The 10 films with (100) faces that contain oxygen in this table are compared by band gap, ionisation energy and electron affinity. The calculations used LAK and were run in VASP 6.6.1. Before these calculations, the structures had been relaxed with a different method, PBEsol.

<table>
<tr><th>crystal</th><th>crystal structure</th><th>film</th><th>band gap (eV)</th><th>ionisation energy (eV)</th><th>electron affinity (eV)</th></tr>
<tr><td>SiO2(100)</td><td>rutile</td><td>12.6 Å</td><td>5.6</td><td>9.110</td><td>3.491</td></tr>
<tr><td>GeO2(100)</td><td>rutile</td><td>11.1 Å</td><td>3.0</td><td>8.931</td><td>5.946</td></tr>
<tr><td>HfO2(100)</td><td>–</td><td>10 Å, O at the surface</td><td>4.6</td><td>7.591</td><td>2.961</td></tr>
<tr><td>SiGeO4(100)</td><td>Pmn2_1</td><td>8.3 Å</td><td>1.9</td><td>7.291</td><td>5.372</td></tr>
<tr><td>Hf2SeO3(100)</td><td>–</td><td>10 Å, Se at the surface</td><td>1.3</td><td>5.952</td><td>4.652</td></tr>
<tr><td>Mg2Ge3O8(100)</td><td>–</td><td>10 Å, Mg at the surface</td><td>4.0</td><td>5.934</td><td>1.913</td></tr>
<tr><td>NaNO2(100)</td><td>Imm2</td><td>7.1 Å</td><td>2.9</td><td>5.912</td><td>3.014</td></tr>
<tr><td>SrLaGaO4(100)</td><td>I4mm</td><td>9.6 Å</td><td>3.1</td><td>4.652</td><td>1.513</td></tr>
<tr><td>Mg4ZnO5(100)</td><td>–</td><td>9 Å, Mg at the surface</td><td>0.3</td><td>4.499</td><td>4.160</td></tr>
<tr><td>RbTlO(100)</td><td>P4/nmm</td><td>12.7 Å</td><td>0.7</td><td>3.655</td><td>2.911</td></tr>
</table>

Crystals with a higher ionisation energy tend to have a larger band gap. SiGeO4(100) and SrLaGaO4(100) run against this tendency. Although the ionisation energy of SiGeO4(100) is higher, 7.291 eV as against 4.652 eV, its band gap (1.9 eV) is smaller than that of SrLaGaO4(100) (3.1 eV). The band gap ranges from 0.3 eV for Mg4ZnO5(100) to 5.6 eV for SiO2(100). With ionisation energies of 5.952 eV and 5.934 eV, Hf2SeO3(100) and Mg2Ge3O8(100) are almost equal in ionisation energy. Their band gaps, 1.3 eV and 4.0 eV, are not.